Table of electron affinity, ionisation energy and band gap for films with (001) faces

This table holds 10 films with (001) faces. Each row gives the electron affinity, ionisation energy and band gap, calculated with PBEsol in GPAW 26.7.0. The geometries are those relaxed with r2SCAN, not with the method used for the values.

```
crystal,crystal structure,film,electron affinity (eV),ionisation energy (eV),band gap (eV)
PtSbAs(001),P2_13,6.2 Å,4.61,4.9,0.304
AgCl(001),rock salt,16.6 Å,4.67,5.5,0.841
SnS2(001),Fd-3m,7.8 Å,4.87,5.8,0.953
AlSiP3(001),Pnma,6.1 Å,3.86,5.0,1.192
InCl(001),Cmcm,15.8 Å,3.45,5.0,1.530
AgReO4(001),I4_1/a,11.6 Å,5.26,7.1,1.846
GeO2(001),P4_12_12,7.2 Å,5.37,7.7,2.344
NaBiF6(001),Fm-3m,4.3 Å,6.22,9.4,3.174
HfO2(001),Pbca,5.0 Å,4.26,7.4,3.181
NaI(001),rock salt,12.8 Å,2.40,6.1,3.676
```

At the top of the band gap scale stands NaI(001), with 3.676 eV. At the bottom stands PtSbAs(001), with 0.304 eV. Crystals with a higher ionisation energy mostly have a larger band gap as well. An exception is GeO2(001) against NaI(001). Its ionisation energy is higher (7.7 eV against 6.1 eV), yet its band gap is smaller (2.344 eV against 3.676 eV).